Reading a table of band gap on the k-point mesh and net spin moment per atom for crystals that contain phosphorus

We calculated the band gap on the k-point mesh and net spin moment per atom of 16 crystals that contain phosphorus with r2SCAN, running the calculations in VASP. The table gathers the results. Before these calculations, the crystal structures had been relaxed with a different method, PBE+U. Zero stands for any gap under 0.1 eV.

```
crystal,structure,gap on the k-point mesh (eV),net moment per atom (μB)
VMn2PO7,Cm,1.1,0.91
Mn3NiP4O16,Pm,0.0,0.54
TiMn3P4O16,Pm,0.0,0.54
Cr3P2O8,P2_1/c,1.0,0.31
MnP2O7,P2_1,1.5,0.30
BaCr2P4O14,P-1,2.7,0.29
Cr2CdP2O10,Fddd,0.0,0.27
MnZn2P2O9,I4cm,0.1,0.21
V2PbP4O14,P-1,0.0,0.19
VCoP2O8,P2_1/m,0.1,0.17
LiVPO5,Aem2,1.3,0.12
CrSb6P2O16,C2,0.0,0.08
VCd2PO7,P2_1,3.0,0.00
Fe2NiP2O8,P2_1/c,0.9,0.00
TlFePO4,C2/c,1.2,0.00
Fe3P2O8,P2_1/c,1.0,0.00
```

Knowing the band gap on the k-point mesh of a crystal in this table tells you little about its net spin moment per atom. The 5 crystals that contain manganese have a mean net spin moment per atom of 0.50 μB. For the others the mean is 0.13 μB.